The table lists the volume per atom and band gap of 13 crystals of space group R-3c, calculated with PBEsol in the unnamed plane-wave code.

| crystal | volume per atom (Å³) | band gap (eV) |
|---|---|---|
| Na2Cl3 | 23.706 | 0.00 |
| K2Br3 | 35.087 | 0.00 |
| Na2Br3 | 27.823 | 0.00 |
| Ni3C | 9.481 | 0.00 |
| Zr3O2 | 14.004 | 0.00 |
| Al5Mo | 15.178 | 0.00 |
| Na2F3 | 14.127 | 0.00 |
| GaInO3 | 10.758 | 1.43 |
| InBO3 | 10.493 | 2.86 |
| ZnCO3 | 9.313 | 3.66 |
| SrZrO3 | 13.731 | 3.70 |
| YAlO3 | 10.046 | 5.05 |
| LuAlO3 | 9.854 | 5.08 |

Of all entries, K2Br3 gave the largest volume per atom (35.087 Å³) and ZnCO3 the smallest (9.313 Å³). In general, the volume per atom was smaller where the band gap was larger. Against this, SrZrO3 had a larger band gap than Ni3C (3.70 eV and 0.00 eV), while its volume per atom was larger (13.731 Å³ and 9.481 Å³). The mean volume per atom was 11.171 Å³ for the 7 crystals that contain oxygen and 20.900 Å³ for all other entries.